Table 1 gives calculated values of band gaps for 11 crystals of space group P4/nmm. The calculations used PBEsol and were run in Elk 10.4.9. The atomic positions and cell shapes had been optimised with PBE in advance. The mean atomic mass is not a calculated result. It follows directly from the chemical formula.

```json
[
  {"crystal": "MgAgSb", "mean atomic mass (u)": 85, "band gap (eV)": 0.000},
  {"crystal": "BaIF", "mean atomic mass (u)": 94, "band gap (eV)": 3.946},
  {"crystal": "ScInN2", "mean atomic mass (u)": 47, "band gap (eV)": 0.483},
  {"crystal": "ZrVSi", "mean atomic mass (u)": 57, "band gap (eV)": 0.000},
  {"crystal": "NaMgSb", "mean atomic mass (u)": 56, "band gap (eV)": 1.028},
  {"crystal": "LiBeAs", "mean atomic mass (u)": 30, "band gap (eV)": 0.951},
  {"crystal": "BaClF", "mean atomic mass (u)": 64, "band gap (eV)": 5.279},
  {"crystal": "WO3", "mean atomic mass (u)": 58, "band gap (eV)": 0.533},
  {"crystal": "LaFeAsO", "mean atomic mass (u)": 71, "band gap (eV)": 0.000},
  {"crystal": "BaBrF", "mean atomic mass (u)": 79, "band gap (eV)": 4.730},
  {"crystal": "LaOF", "mean atomic mass (u)": 58, "band gap (eV)": 4.553}
]
```

Within this table, the band gap and the mean atomic mass show no evident correlation.